# Calculated density, Drude plasma energy and density of states near the Fermi level for crystals of two elements

None of the numbers in this table were measured. They are the density, Drude plasma energy and density of states near the Fermi level of 6 crystals of two elements, computed with r2SCAN in the unnamed code. Only the mean atomic mass does not come from the calculations, since it is determined by the formula.

```
crystal             density (g/cm³)  mean atomic mass (u)  Drude plasma energy (eV)  DOS within 0.2 eV of the Fermi level (states/eV per atom)
Al5Ni (C2/m)                  3.693                 32.27                       7.5                                                        0.4
Ni3Ge (Cu3Au type)            9.368                 62.18                       1.9                                                        0.6
InRh (CsCl type)             10.991                108.86                       5.1                                                        0.5
Zr3Sn (I4/mmm)                7.215                 98.10                       3.8                                                        0.9
YZn (CsCl type)               5.650                 77.14                       4.5                                                        0.9
In2Cu (I4/mcm)                8.310                 97.73                       9.1                                                        0.4
```

As a rule of thumb, the density of states near the Fermi level runs against the Drude plasma energy here. A crystal whose Drude plasma energy is higher mostly has a density of states near the Fermi level that is lower. One exception is YZn. Its Drude plasma energy of 4.5 eV is higher than the 1.9 eV of Ni3Ge, but its density of states near the Fermi level, at 0.9 states/eV per atom, is higher than that of Ni3Ge, at 0.6 states/eV per atom. The highest Drude plasma energy belongs to In2Cu (9.1 eV), while Ni3Ge has the lowest (1.9 eV).